## Crystals of space group P6_3mc that contain selenium and their computed lattice parameter c and density

Below are lattice parameter c and density of 9 crystals of space group P6_3mc that contain selenium. They come from PET-OMAD-S calculations run in UPET.

| crystal | c (Å) | density (g/cm³) |
|---|---|---|
| MgCdSe2 | 13.8601 | 4.5 |
| MgZnSe2 | 13.4364 | 4.2 |
| Zn3Se2S | 19.3138 | 5.0 |
| MgHgSe2 | 13.8493 | 5.8 |
| CdPbSe2 | 15.4552 | 6.7 |
| Zn2SeS | 12.7379 | 4.8 |
| MgPbSe2 | 16.1050 | 5.1 |
| ZnSe | 13.0434 | 5.4 |
| Cd2SeS | 13.7745 | 5.3 |

Of all entries, CdPbSe2 has the highest density (6.7 g/cm³). MgZnSe2 has the lowest (4.2 g/cm³). The density and the lattice parameter c show no clear relation in this table.

For the 4 crystals that contain zinc, the mean density is 4.8 g/cm³. For the rest it is 5.5 g/cm³. The density increases steadily along MgZnSe2 4.2 g/cm³, MgCdSe2 4.5 g/cm³, MgHgSe2 5.8 g/cm³. Only one element changes, going down its group.